The entries of the following table give the minimum direct gaps of 10 crystals of space group Pmm2, as computed with HSE06 in VASP. The geometries were taken from an earlier relaxation with r2SCAN. The mean atomic mass given in the table is not a calculated result but follows directly from the chemical formula.

| crystal | minimum direct gap (eV) | mean atomic mass (u) |
|---|---|---|
| Mg2TiSnO6 | 3.87 | 31.12 |
| MgZn5S6 | 3.51 | 45.30 |
| Zn3CdS4 | 2.91 | 54.60 |
| Sc3Al2InN6 | 2.16 | 32.31 |
| BeCdTeSe | 1.85 | 82.00 |
| SrPbPBr | 1.75 | 101.42 |
| BaPbPBr | 1.63 | 113.85 |
| CaPbPBr | 1.63 | 89.54 |
| Al6Sb5P | 1.30 | 66.81 |
| AlIn5Sb2As4 | 0.50 | 95.36 |

The minimum direct gap ranges from 0.50 eV for AlIn5Sb2As4 to 3.87 eV for Mg2TiSnO6. The mean atomic mass and the minimum direct gap broadly move in opposite directions. Where the mean atomic mass is higher, the minimum direct gap is usually smaller. Comparing SrPbPBr with Al6Sb5P shows a departure from the tendency: SrPbPBr has the higher mean atomic mass (101.42 u versus 66.81 u) but the larger minimum direct gap (1.75 eV versus 1.30 eV). Taking the 3 crystals that contain aluminium as one group, their mean minimum direct gap comes to 1.32 eV, against 2.45 eV for all other crystals in the table.